**Table of volume per atom, band gap and formation energy for crystals of space group Imm2**

The table below lists the volume per atom, band gap and formation energy of 7 crystals of space group Imm2. All values were calculated with r2SCAN in the unnamed plane-wave code.

| crystal | volume per atom (Å³) | band gap (eV) | formation energy (eV/atom) |
|---|---|---|---|
| SiGe2SnO8 | 9.581 | 2.7 | -2.026 |
| Ta3WMoC5 | 10.815 | 0.0 | -0.378 |
| Ta2AsP | 16.532 | 0.0 | -0.824 |
| ScNb3Re2 | 18.041 | 0.0 | -0.177 |
| Mg6Zn5In | 19.260 | 0.0 | -0.010 |
| InFe6Pb5 | 20.195 | 0.0 | 0.264 |
| SiGe2Sn | 24.879 | 0.0 | 0.083 |

In most cases, a larger volume per atom goes together with a higher formation energy. The trend does not hold for Ta2AsP and Ta3WMoC5. Although Ta2AsP has the larger volume per atom of the two (16.532 Å³ against 10.815 Å³), its formation energy is lower than that of Ta3WMoC5 (-0.824 eV/atom against -0.378 eV/atom). The volume per atom ranges from 9.581 Å³ for SiGe2SnO8 to 24.879 Å³ for SiGe2Sn.